For 9 crystals of space group P-43m, the table gives mean nearest-neighbour distance and minimum direct gap as calculated with LAK in VASP.

```
crystal    mean nearest-neighbour distance (Å)  minimum direct gap (eV)
Mg3Ag2Se4                                 2.67                      1.6
In4P3N                                    2.39                      0.3
GaIn3N4                                   2.07                      0.5
AlIn3N4                                   2.02                      1.1
Sc3AlN4                                   2.01                      3.0
Zr3GeO8                                   1.98                      4.5
ScAl3N4                                   1.94                      4.4
GeC7                                      1.66                      3.1
SiC7                                      1.64                      3.7
```

A larger mean nearest-neighbour distance tends to go with a smaller minimum direct gap. One exception is Mg3Ag2Se4. Its mean nearest-neighbour distance is larger than that of GaIn3N4, 2.67 Å against 2.07 Å, but its minimum direct gap is larger, 1.6 eV against 0.5 eV. Likewise, Zr3GeO8 combines a larger mean nearest-neighbour distance than GeC7 (1.98 Å against 1.66 Å) with a larger minimum direct gap (4.5 eV against 3.1 eV).